Computed with SCAN (VASP): density, mean nearest-neighbour distance and density of states near the Fermi level for 14 crystals that contain platinum.

| crystal | density (g/cm³) | mean nearest-neighbour distance (Å) | DOS within 0.2 eV of the Fermi level (states/eV per atom) |
|---|---|---|---|
| AlPt (CsCl type) | 13.24 | 2.6254 | 0.32 |
| TaPt2 (I4/mmm) | 20.11 | 2.7140 | 0.37 |
| NbPt2 (I4/mmm) | 16.75 | 2.7363 | 0.42 |
| YPt3 (Cu3Au type) | 16.80 | 2.8666 | 0.66 |
| CuPt2 (I4/mmm) | 18.38 | 2.6267 | 1.13 |
| CoNiPtSi6 (I4mm) | 6.55 | 2.3265 | 0.13 |
| LiZrPt2 (Heusler) | 12.78 | 2.7417 | 0.41 |
| PtRh (R-3m) | 17.47 | 2.7141 | 1.53 |
| CoPt (R-3m) | 16.26 | 2.6215 | 0.82 |
| NiPtGe2 (P2_1/m) | 11.40 | 2.3801 | 0.34 |
| NiPtSiGe (Pm) | 10.59 | 2.3491 | 0.32 |
| Sc3Al3Ga2Pt (P-62m) | 5.82 | 2.6599 | 0.25 |
| AgPt3 (Cu3Au type) | 18.97 | 2.7786 | 0.75 |
| TaPt (P4/nmm) | 19.17 | 2.6689 | 0.44 |

At 20.11 g/cm³, the density of TaPt2 is the highest here. The density of Sc3Al3Ga2Pt, 5.82 g/cm³, is the lowest. The density of states near the Fermi level and the density tend to move together: higher density of states near the Fermi level, higher density. An exception: CoPt has a higher density of states near the Fermi level than TaPt2 (0.82 states/eV per atom, 0.37 states/eV per atom), and still its density is lower (16.26 g/cm³, 20.11 g/cm³). The density averages 9.51 g/cm³ over the 3 crystals that contain nickel and 15.98 g/cm³ over the rest.